All values in the following table come from GFN1-xTB calculations in tblite and give the transverse speed of sound, Young's modulus and volume per atom of 18 crystals of space group Cm.

| crystal | transverse speed of sound (km/s) | Young's modulus (GPa) | volume per atom (Å³) |
|---|---|---|---|
| Ge3Sn2 | 2.166 | 68.9 | 27.35 |
| In7AsP6 | 2.213 | 62.0 | 26.80 |
| Si6GeSn5 | 2.407 | 68.3 | 26.27 |
| Si2Ge2Sn | 2.727 | 84.1 | 24.64 |
| AlGa3SbAs3 | 2.314 | 68.7 | 24.57 |
| Ga4SbAsP2 | 2.624 | 80.2 | 24.30 |
| Al2Ga2SbAs3 | 2.272 | 64.1 | 23.87 |
| SiGe3 | 2.932 | 94.9 | 23.72 |
| Si8Ge3Sn | 3.264 | 92.8 | 23.25 |
| Ga2AsP | 2.741 | 84.3 | 23.18 |
| AlGaInP3 | 3.051 | 88.1 | 23.07 |
| Si11Sn | 4.036 | 109.0 | 22.64 |
| Si5Ge4PbC2 | 3.093 | 114.9 | 19.61 |
| Al4Ga4As5PN2 | 2.811 | 87.8 | 19.47 |
| Be6TeSe5 | 3.847 | 158.6 | 17.78 |
| AlB5As2P4 | 5.101 | 226.5 | 13.74 |
| B4SbAsP2 | 4.974 | 277.2 | 13.32 |
| HfSi4C5 | 4.257 | 223.5 | 12.17 |

- Looking at the transverse speed of sound, the values span from 2.166 km/s for Ge3Sn2 to 5.101 km/s for AlB5As2P4.
- Sorting the table by transverse speed of sound shows the Young's modulus mostly rising with it, so crystals with a higher transverse speed of sound usually have a higher Young's modulus.
- One exception to this is Si6GeSn5, which has a higher transverse speed of sound than Ge3Sn2 (2.407 km/s against 2.166 km/s), yet its Young's modulus of 68.3 GPa is lower than the 68.9 GPa of Ge3Sn2.